Survey of crystals of space group Pmm2: degree of spin polarisation near the Fermi level, formation energy and net spin moment per atom

This table gives calculated degree of spin polarisation near the Fermi level, formation energy and net spin moment per atom for 6 crystals of space group Pmm2. The method is PBEsol, and the program is VASP 6.6.1. Mean atomic masses are given by the formula of each crystal and are not results of the calculations.

```
crystal       degree of spin polarisation (%)  formation energy (eV/atom)  net moment per atom (μB)  mean atomic mass (u)
Co2AgSn                                  64.2                      0.2244                     0.546                    86
MnAg3                                    40.9                      0.2178                     1.001                    95
Co6CuPd                                  68.1                      0.0639                     1.248                    65
In2Co3Pd3Sb2                             31.5                     -0.1222                     0.231                    97
TiCr2MoN4                                 4.7                     -0.9759                     0.023                    38
BaMnTeS                                  33.0                     -1.0257                     1.163                    88
```

Of all entries, Co2AgSn shows the highest formation energy and BaMnTeS the lowest formation energy. The degree of spin polarisation near the Fermi level and the formation energy tend to rise together: a higher degree of spin polarisation near the Fermi level usually comes with a higher formation energy. Compare Co6CuPd with Co2AgSn: a higher degree of spin polarisation near the Fermi level for Co6CuPd (68.1 % against 64.2 %) comes with a lower formation energy (0.0639 eV/atom against 0.2244 eV/atom). Among the 3 crystals that contain cobalt, the mean formation energy is 0.0554 eV/atom. The other crystals give a mean of -0.5946 eV/atom.